Crystals that contain barium compared by band gap and mean nearest-neighbour distance

The table lists the band gap and mean nearest-neighbour distance of 13 crystals that contain barium, calculated with PBEsol in VASP. The mean atomic mass is not a calculated result. It follows directly from the chemical formula.

```
crystal              mean atomic mass (u)  band gap (eV)  mean nearest-neighbour distance (Å)
BaCdSbF (P4/nmm)                    97.62          0.225                               2.7845
BaNi2As2 (I4/mmm)                   80.91          0.000                               2.5453
Ba3SiO (Pm-3m)                      91.21          0.000                               2.8886
Ba3SnO4 (I4/mmm)                    74.34          0.000                               2.3759
Ba3ZrTi2Se9 (P4mm)                  87.31          0.000                               2.6872
Ba2CdSe3 (Pnma)                    104.00          1.630                               2.8415
BaPbBr6 (R-3m)                     102.99          0.000                               2.8254
BaNa4S2Br2 (P4/mmm)                 50.36          2.064                               2.8118
Ba2RuBiO6 (Fm-3m)                   68.07          0.207                               2.1900
Ba2TiSnSe6 (P4/mmm)                 91.51          0.000                               2.7465
BaHfTi2O6 (P4/mmm)                  50.75          0.000                               2.0617
BaCaO4 (Cmmm)                       40.23          2.408                               1.8515
BaSrW2O6 (P4/mmm)                   68.86          0.000                               2.1588
```

Sorted by mean nearest-neighbour distance, the crystals fall roughly into the same order by mean atomic mass. A larger mean nearest-neighbour distance usually comes with a higher mean atomic mass. The tendency does not hold for BaNa4S2Br2 and BaNi2As2. The mean nearest-neighbour distance of BaNa4S2Br2, 2.8118 Å, is larger than that of BaNi2As2, 2.5453 Å, but its mean atomic mass, 50.36 u, is lower than the 80.91 u of BaNi2As2.

Of the crystals listed, Ba3SiO has the largest mean nearest-neighbour distance, 2.8886 Å, and BaCaO4 has the smallest, 1.8515 Å. The mean nearest-neighbour distance hardly differs between Ba2CdSe3 and BaNa4S2Br2, 2.8415 Å against 2.8118 Å, whereas the mean atomic mass differs clearly, 104.00 u against 50.36 u. PBEsol usually underestimates band gaps compared with measurement.